### Computed Debye temperature, maximum atomic spin moment and longitudinal speed of sound for crystals that contain nickel

Using the unnamed code at the PBEsol level, I obtained the Debye temperature, maximum atomic spin moment and longitudinal speed of sound for 11 crystals that contain nickel, as tabulated below.

```
crystal            elastic Debye temperature (K)  max. spin moment of an atom (μB)  longitudinal speed of sound (km/s)
GaNi9Ge2 (P-3m1)                             482                              0.08                                6.06
Ga2Ni9Ge (P-3m1)                             463                              0.21                                5.94
Ni2CuO4 (spinel)                             432                              0.33                                6.58
Al3CoNiRh (P4mm)                             537                              0.43                                6.77
LiNiO2 (R-3m)                                456                              0.75                                6.16
NiF2 (rutile)                                442                              1.56                                6.08
Co2Ni4Pt3 (C2/m)                             399                              1.86                                5.23
Fe2Ni5Pd (I4/mmm)                            491                              2.96                                6.14
Mn2ZnNi (P4/mmm)                             408                              3.10                                5.41
MnAlNiAu (Pmmm)                              342                              3.10                                4.83
Mn4Co3Ni (P4/mmm)                            521                              3.13                                6.40
```

I find the largest maximum atomic spin moment for Mn4Co3Ni and the smallest for GaNi9Ge2, at 3.13 μB and 0.08 μB respectively. I find no clear relation between the maximum atomic spin moment and the longitudinal speed of sound in this set.

The mean maximum atomic spin moment is 3.11 μB for the 3 crystals that contain manganese and 1.02 μB for those that do not. Although the maximum atomic spin moment of MnAlNiAu (3.10 μB) is close to that of Mn4Co3Ni (3.13 μB), their longitudinal speeds of sound differ markedly, at 4.83 km/s and 6.40 km/s.